**Density, Debye temperature and volume per atom of crystals of four elements**

We calculate the density, Debye temperature and volume per atom of 10 crystals of four elements with SevenNet-0, using SevenNet 0.13.0, and collect the results below. The mean atomic mass does not come from the calculations. It follows directly from the formula.

```
crystal,structure,density (g/cm³),elastic Debye temperature (K),mean atomic mass (u),volume per atom (Å³)
MnFe2Ni2Pt3,Pmm2,13.61,251.0,108.66,13.3
Zr3TiNb2N6,C2/m,7.09,540.7,49.28,11.5
Sr2HfNbO6,P2_1/c,6.57,412.1,54.26,13.7
GdCN2F,Cmcm,5.75,369.2,43.25,12.5
BaSr2Ti3O9,P-3m1,5.29,612.5,40.01,12.6
RbTlSnF6,P3m1,5.27,156.1,58.06,18.3
Co2NiRuSi8,C2/m,5.13,238.9,41.86,13.6
Mg3In2GeO8,Cm,4.92,473.1,35.94,12.1
V2ZnCdO7,C2,4.32,261.2,35.61,13.7
ZnAg2SiS4,I-42m,4.25,221.8,54.68,21.3
```

The Debye temperature and the volume per atom mostly move in opposite directions across the table. Compare Sr2HfNbO6 and MnFe2Ni2Pt3. The Debye temperature of Sr2HfNbO6 is higher, 412.1 K against 251.0 K, yet its volume per atom of 13.7 Å³ is larger than the 13.3 Å³ of MnFe2Ni2Pt3.

The 4 crystals that contain oxygen have a mean Debye temperature of 439.7 K, the others 296.3 K. BaSr2Ti3O9 tops the table in Debye temperature with 612.5 K. RbTlSnF6 sits at the bottom with 156.1 K.